Calculated values of effective electron mass and band gap for crystals of space group Cmmm

Calculations with PBEsol in GPAW 26.7.0 were made for 11 crystals of space group Cmmm, and the effective electron mass and band gap obtained from them are listed below.

| crystal | electron mass (mₑ) | band gap (eV) |
|---|---|---|
| MgNiF4 | 2.1 | 1.26 |
| Cs2Ba2BrCl5 | 0.5 | 4.48 |
| RbKAl2Cl8 | 0.5 | 3.62 |
| Ba2SrHf3O9 | 0.5 | 3.56 |
| InBiF4 | 0.7 | 1.29 |
| K3TaNb2O9 | 0.4 | 1.66 |
| AlCuF4 | 0.7 | 0.51 |
| Ba2SrTi3O9 | 0.6 | 1.80 |
| AgBiF4 | 0.8 | 1.47 |
| Sr3ZrSn2O9 | 0.3 | 2.63 |
| Ba2SrZr3O9 | 0.5 | 3.16 |

The band gap and the effective electron mass largely ran against each other: a larger band gap usually came with a smaller effective electron mass. An exception was found in Cs2Ba2BrCl5 and Sr3ZrSn2O9. Although the band gap was larger for Cs2Ba2BrCl5 (4.48 eV) than for Sr3ZrSn2O9 (2.63 eV), the effective electron mass of Cs2Ba2BrCl5 was larger: 0.5 mₑ against 0.3 mₑ.

RbKAl2Cl8 and K3TaNb2O9 also ran against the tendency. RbKAl2Cl8 had the larger band gap, 3.62 eV against 1.66 eV, but its effective electron mass was larger, 0.5 mₑ compared with 0.4 mₑ. The effective electron mass ranged from 0.3 mₑ for Sr3ZrSn2O9 to 2.1 mₑ for MgNiF4. For the 4 crystals that contain fluorine, the mean effective electron mass was 1.1 mₑ. For the rest of the table it was 0.5 mₑ. As a rule, PBEsol underestimates band gaps compared with measurement.